# Crystals of four elements and their density of states near the Fermi level, volume per atom and band gap

In this section we compare 18 crystals of four elements. With PBE in the unnamed plane-wave code, we calculate their density of states near the Fermi level, volume per atom and band gap, which the table lists.

| crystal | structure | DOS within 0.2 eV of the Fermi level (states/eV per atom) | volume per atom (Å³) | band gap (eV) |
|---|---|---|---|---|
| PdPtRu2Si2 | P-6m2 | 0.7 | 13.9 | 0.00 |
| HfNbSiO6 | Imm2 | 0.2 | 9.9 | 0.00 |
| ZrHfNbN3 | P3m1 | 0.4 | 11.6 | 0.00 |
| Rb4Cd2CS2 | P4/mmm | 0.7 | 31.5 | 0.00 |
| TiTa2NbN4 | R3m | 0.4 | 10.5 | 0.00 |
| BaCaGa4P4 | P-3m1 | 0.0 | 22.8 | 0.00 |
| Sc2Fe2N3Cl3 | P-6m2 | 0.7 | 15.9 | 0.00 |
| TiWCN | P3m1 | 0.3 | 10.3 | 0.00 |
| TiCo3Ru3Mo | Pm | 1.2 | 12.9 | 0.00 |
| FeMoBiP | Pm | 0.8 | 17.0 | 0.00 |
| Zn2Ni2SbAs | P4mm | 0.4 | 15.4 | 0.00 |
| HfTaNb2C3 | R3m | 0.5 | 12.9 | 0.00 |
| Hf2Co3Pt3B2 | P4mm | 0.6 | 13.5 | 0.00 |
| V3Co2NiSi3 | P3m1 | 0.5 | 13.6 | 0.00 |
| AlCu3Ag3Sn | Pm | 0.3 | 16.1 | 0.00 |
| TaSi4Ge4C | Imm2 | 0.4 | 19.8 | 0.00 |
| Ti4WCN4 | Imm2 | 0.5 | 9.8 | 0.00 |
| CoAgPdPt | Pmmm | 1.2 | 15.1 | 0.00 |

For this set of crystals, knowing the density of states near the Fermi level tells us little about the volume per atom. If we split the table, the 4 crystals that contain titanium reach a mean volume per atom of 10.9 Å³, and the rest reach 16.4 Å³.

Volumes from PBE usually come out slightly larger than measured ones, which makes the densities slightly too low.